### Computed birefringence, electronic permittivity and minimum direct gap for crystals of three elements

Below are calculated birefringence, electronic permittivity and minimum direct gap for 9 crystals of three elements. The values come from SG4 calculations run in VASP 6.6.1.

| crystal | birefringence, extraordinary less ordinary index | electronic relative permittivity | minimum direct gap (eV) |
|---|---|---|---|
| BaSrTe2 (R-3m) | 0.0067 | 6.4 | 1.989 |
| AlAgO2 (R-3m) | -0.1702 | 6.0 | 2.841 |
| TiZnO3 (R-3) | -0.2393 | 5.9 | 3.070 |
| MgGeN2 (I-42d) | 0.0920 | 5.1 | 2.581 |
| BaZrO3 (cubic perovskite) | 0.0000 | 4.9 | 3.373 |
| LaAlO3 (R-3c) | -0.0176 | 4.8 | 3.941 |
| Ba2MgO3 (P-3m1) | -0.0052 | 4.5 | 2.271 |
| SrSiO3 (cubic perovskite) | 0.0000 | 4.0 | 3.586 |
| Ca2MgO3 (P-3m1) | -0.0031 | 3.8 | 4.253 |

Ca2MgO3 has the largest minimum direct gap in the table (4.253 eV), and BaSrTe2 has the smallest minimum direct gap (1.989 eV). Minimum direct gap and electronic permittivity mostly move in opposite directions in this set. The trend does not hold for TiZnO3 compared with Ba2MgO3. With a minimum direct gap of 3.070 eV against 2.271 eV, TiZnO3 still has the higher electronic permittivity, 5.9 against 4.5. Of the entries, 3 contain barium. Their mean minimum direct gap is 2.544 eV, compared with 3.379 eV for the remainder.